### The maximum zone-centre phonon frequency without LO shift, minimum optical phonon frequency, volume per atom and minimum direct gap of crystals of two elements

The table below holds the maximum zone-centre phonon frequency without LO shift, minimum optical phonon frequency, volume per atom and minimum direct gap of 8 crystals of two elements. All values were calculated with PBEsol in the unnamed code.

| crystal | structure | max. phonon at Γ, no LO shift (cm⁻¹) | min. optical phonon at Γ (cm⁻¹) | volume per atom (Å³) | minimum direct gap (eV) |
|---|---|---|---|---|---|
| CaF2 | P-62m | 424 | 72 | 12.0 | 7.00 |
| Li2S | antifluorite | 385 | 335 | 15.1 | 4.21 |
| Ge3N4 | P31c | 876 | 111 | 12.5 | 2.23 |
| Mg2C3 | Pnnm | 1743 | 99 | 12.5 | 2.60 |
| GaP | R-3m | 459 | 69 | 20.2 | 1.15 |
| In2S3 | I4_1md | 344 | 38 | 30.1 | 1.79 |
| SiF3 | Fm-3m | 651 | −50 | 14.6 | 4.41 |
| PbCl2 | Pnma | 219 | 24 | 25.6 | 3.90 |

As a tendency, crystals whose maximum zone-centre phonon frequency without LO shift is higher have a smaller volume per atom. A counterexample is SiF3, whose maximum zone-centre phonon frequency without LO shift of 651 cm⁻¹ is higher than the 424 cm⁻¹ of CaF2, while its volume per atom, 14.6 Å³, is larger than the 12.0 Å³ found for CaF2. Of the crystals listed, In2S3 has the largest volume per atom, at 30.1 Å³, and CaF2 the smallest volume per atom, at 12.0 Å³.

The table reports imaginary frequencies with a negative sign. Any such mode means that the structure, as given, is not stable.